We calculated the volume per atom and density for 16 crystals of space group I4/mmm that contain oxygen, using PET-OMat-S in UPET 0.3.1, and collected the results in the table that follows. The mean atomic mass is just the formula worked out, not something the calculations produce.

```
crystal	volume per atom (Å³)	mean atomic mass (u)	density (g/cm³)
Tb2BiO2	20.795	111.8	8.925
Sm2TeO2	20.632	92.1	7.410
Nb2O5	19.702	38.0	3.200
Y2SeO2	17.879	57.8	5.364
Ba2IrO4	15.914	75.8	7.913
Ba2TiO4	15.818	55.2	5.797
Sr2ZrO4	15.787	47.2	4.966
Sr2HfO4	15.499	59.7	6.393
Sr3Zr2O7	15.255	46.4	5.055
Sr3Mo2O7	14.342	47.2	5.468
Sr2RhO4	14.040	48.9	5.781
Sr2TiO4	13.949	41.0	4.883
Ca4ZnO5	13.455	30.6	3.773
In2CuO4	11.935	51.0	7.099
Li2La2Ti3O10	11.803	35.0	4.926
Ca2LiLaTi4O12	11.783	30.5	4.295
```

- There is a tendency here: where the volume per atom is larger, the mean atomic mass is usually higher too.
- The tendency does not hold for every pair. Nb2O5 has the larger volume per atom (19.702 Å³ against 11.935 Å³ for In2CuO4), yet its mean atomic mass of 38.0 u is lower than that of In2CuO4, at 51.0 u.
- If you run down the column, Tb2BiO2 has the largest volume per atom at 20.795 Å³, and Ca2LiLaTi4O12 has the smallest at 11.783 Å³.
- The series Sr2TiO4 13.949 Å³, Sr2ZrO4 15.787 Å³, Sr2HfO4 15.499 Å³ swaps a single element for the next one down its group, yet the volume per atom follows no steady direction.
- The 4 crystals that contain titanium have a mean volume per atom of 13.338 Å³, while the others average 16.270 Å³.